The numbers below are calculated, not measured: Fermi velocities for 11 crystals of two elements, obtained with RPBE in Elk 10.4.9. The crystal structures were relaxed beforehand with PBEsol, not with the method used for these values. The mean atomic mass column needs no calculation at all, since the formula fixes it.

| crystal | mean atomic mass (u) | mean Fermi velocity (×10⁵ m/s) |
|---|---|---|
| Re2Pb (I4/mmm) | 193.21 | 4.6 |
| GaAg (Cmmm) | 88.80 | 11.6 |
| CdAg (CsCl type) | 110.14 | 14.6 |
| In2Pb (antifluorite) | 145.61 | 7.5 |
| LiNb (CsCl type) | 49.92 | 4.9 |
| NiSe (zinc blende) | 68.83 | 5.4 |
| Al2Au (antifluorite) | 83.64 | 11.0 |
| NbP (WC type) | 61.94 | 3.2 |
| Ta2W (I4/mmm) | 181.91 | 5.4 |
| NbP (rock salt) | 61.94 | 6.9 |
| MoAs (I4_1md) | 85.44 | 3.4 |

Sorting by Fermi velocity doesn't put the mean atomic mass values in any recognisable order for this table.